This table gathers defect formation energy, maximum shift of a host atom and outward shift of the neighbours for 12 point defects in crystals that contain selenium. All of them came from PET-OMat-S+D3(BJ) calculations run in UPET.

```
crystal,crystal structure,defect,defect formation energy (eV),max. shift of a host atom (Å),mean outward shift of neighbours (Å)
Hf3Se2S4,P3m1,"Se-on-S antisite (site 3 of 4), cell of 36 atoms",0.6,0.038,0.0
WMoSeS3,P3m1,"Se vacancy (next to 3 W), cell of 35 atoms",2.9,0.035,0.0
MoSeS,P-6m2,"S-on-Mo antisite (next to 6 Se), cell of 24 atoms",4.5,0.127,0.1
Ga7InSe8,P3m1,"Ga vacancy (site 4 of 7), cell of 47 atoms",2.5,1.198,-0.6
Zn6Te5Se,P3m1,"Te vacancy (site 1 of 5), cell of 35 atoms",3.1,0.851,-0.5
Zn3CdTe2SeS,Cm,"Se-on-Te antisite, cell of 32 atoms",-0.5,0.138,-0.1
W2MoSe2S4,Cm,"S vacancy (site 1 of 4), cell of 26 atoms",3.5,0.078,0.0
ZnSe,zinc blende,"Se vacancy, cell of 31 atoms",2.3,0.745,-0.2
Se5S,C2,"Se-on-S antisite, cell of 36 atoms",0.0,0.074,0.1
Mo2SeS3,P3m1,"Mo vacancy (next to 6 S), cell of 23 atoms",6.6,0.042,0.0
CdHgTeSe,P3m1,"Se vacancy, cell of 35 atoms",1.6,2.037,-0.2
ZrHf3Se8,C2/m,"Hf vacancy (site 2 of 2), cell of 23 atoms",7.1,0.100,0.0
```

No crystal in the table exceeded the maximum shift of a host atom of the Se vacancy in CdHgTeSe, which came to 2.037 Å, and none fell below the 0.035 Å of the Se vacancy in WMoSeS3. Where the maximum shift of a host atom was larger, the outward shift of the neighbours was usually smaller. Not every pair followed this tendency. The S-on-Mo antisite in MoSeS had the larger maximum shift of a host atom (0.127 Å against 0.038 Å for the Se-on-S antisite in Hf3Se2S4), yet its outward shift of the neighbours was larger: 0.1 Å against 0.0 Å. The 7 crystals that contain sulfur had a mean maximum shift of a host atom of 0.076 Å, the rest one of 0.986 Å. The defects were neutral, and their energies referred to atoms exchanged with the pure elements.